### Calculated band gaps across crystals of space group P-43m that contain phosphorus

We compute the band gaps of 7 crystals of space group P-43m that contain phosphorus with LDA, using FLEUR MaX-R8.1, and collect the results in the table. We take the crystal structures as relaxed with r2SCAN and do not relax them again. We derive the mean atomic mass from the formula, not from the calculations.

```
crystal,mean atomic mass (u),band gap (eV)
Al3InP4,39.96,1.646
Al4As3P,45.46,1.249
AlIn3P4,61.92,1.011
AlB3P4,22.91,0.888
In4As3P,89.38,0.000
In4BiP3,95.15,0.000
In4SbP3,84.25,0.000
```

A higher mean atomic mass tends to go with a smaller band gap in this set. An exception is Al4As3P, whose mean atomic mass of 45.46 u is higher than that of AlB3P4 (22.91 u), while its band gap, 1.249 eV, is larger than that of AlB3P4, 0.888 eV. The mean band gap reaches 1.198 eV among the 4 crystals that contain aluminium and 0.000 eV among the rest.